### Surface energy and mean nearest-neighbour distance of films that contain indium

Below, 7 films that contain indium are compared by their surface energy and mean nearest-neighbour distance. Every entry is a calculated result, obtained with PET-MAD-S 1.6 in UPET.

| crystal | crystal structure | film | surface energy (J/m²) | mean nearest-neighbour distance (Å) |
|---|---|---|---|---|
| In2Bi(11-20) | P-6m2 | 5.4 Å | 0.26 | 3.21 |
| GaInTe2(11-20) | R-3m | 4.3 Å | 0.15 | 2.86 |
| GaInSbP(11-20) | R3m | 6.4 Å | 0.44 | 2.50 |
| AlIn2As3(100) | Imm2 | 4.2 Å | 0.54 | 2.47 |
| Al2Ga2InAs5(010) | Cm | 8.2 Å | 0.71 | 2.45 |
| AlGaInP3(010) | Cm | 4.0 Å | 0.69 | 2.33 |
| ScIn2Cu3O6(010) | C2/m | 9.8 Å | 1.06 | 1.89 |

The mean nearest-neighbour distance ranges from 1.89 Å for ScIn2Cu3O6(010) to 3.21 Å for In2Bi(11-20). The table shows a tendency for the surface energy to decrease as the mean nearest-neighbour distance increases. The tendency does not hold for In2Bi(11-20) and GaInTe2(11-20): In2Bi(11-20) has the larger mean nearest-neighbour distance, 3.21 Å against 2.86 Å, but a higher surface energy, 0.26 J/m² against 0.15 J/m².